Calculated values of band gaps for crystals of space group P4/mmm that contain oxygen

The table lists the band gaps of 16 crystals of space group P4/mmm that contain oxygen, which we calculate with rSCAN in VASP. The crystal structures come from an earlier relaxation with PBE. We take the mean atomic mass from the formula, not from the calculations.

| crystal | mean atomic mass (u) | band gap (eV) |
|---|---|---|
| Ca2LiInO4 | 33 | 0.000 |
| LaTi2BiO6 | 54 | 0.000 |
| TiNbSn2O6 | 47 | 0.000 |
| Ba2TaFeO6 | 61 | 0.000 |
| La2AlFeO6 | 46 | 0.000 |
| La2VMnO6 | 48 | 0.000 |
| W2MoO9 | 51 | 0.150 |
| BaZrAl2O6 | 38 | 2.011 |
| SrZrAl2O6 | 33 | 2.064 |
| Ba4Ti5PbO15 | 49 | 2.073 |
| CaZrAl2O6 | 28 | 2.100 |
| Sr2HfTiO6 | 50 | 2.151 |
| SrCaTi2O6 | 32 | 2.229 |
| KNaTa2O6 | 52 | 2.601 |
| BaSrZr2O6 | 50 | 3.726 |
| BaSrHf2O6 | 68 | 4.191 |

Going down the group in the series CaZrAl2O6 2.100 eV, SrZrAl2O6 2.064 eV, BaZrAl2O6 2.011 eV, the band gap decreases at every step. The mean atomic mass does not follow the band gap in any clear way in this set. The band gap of Ba4Ti5PbO15 is 2.073 eV and that of CaZrAl2O6 is 2.100 eV, almost the same, yet the mean atomic mass differs clearly, 49 u against 28 u. The mean band gap comes to 2.872 eV for the 5 crystals that contain strontium and to 0.812 eV for the others.